# Crystals of space group Pm-3m that contain oxygen: calculated band gaps

The table below lists the band gaps of 7 crystals of space group Pm-3m that contain oxygen, calculated with HSE06@PBE in GPAW. All structures used here were relaxed beforehand with PBEsol. The mean atomic mass is not a calculated quantity but follows directly from the chemical formula.

| crystal | band gap (eV) | mean atomic mass (u) |
|---|---|---|
| Rb3AuO | 1.371 | 93.87 |
| K3AuO | 1.833 | 66.05 |
| Na3AuO | 2.055 | 56.39 |
| Li8Te3O | 2.226 | 37.86 |
| Ca4Se3O | 3.425 | 51.65 |
| Sr4S3O | 3.603 | 57.83 |
| Ca4SeO3 | 4.356 | 35.91 |

The band gap is largest for Ca4SeO3 (4.356 eV) and smallest for Rb3AuO (1.371 eV). For most of the crystals, a higher mean atomic mass goes together with a smaller band gap. An exception is Sr4S3O: its mean atomic mass (57.83 u) is higher than that of Li8Te3O (37.86 u), yet its band gap (3.603 eV) is larger than that of Li8Te3O (2.226 eV). Those 3 crystals that contain gold show a mean band gap of 1.753 eV, whereas the others show 3.402 eV.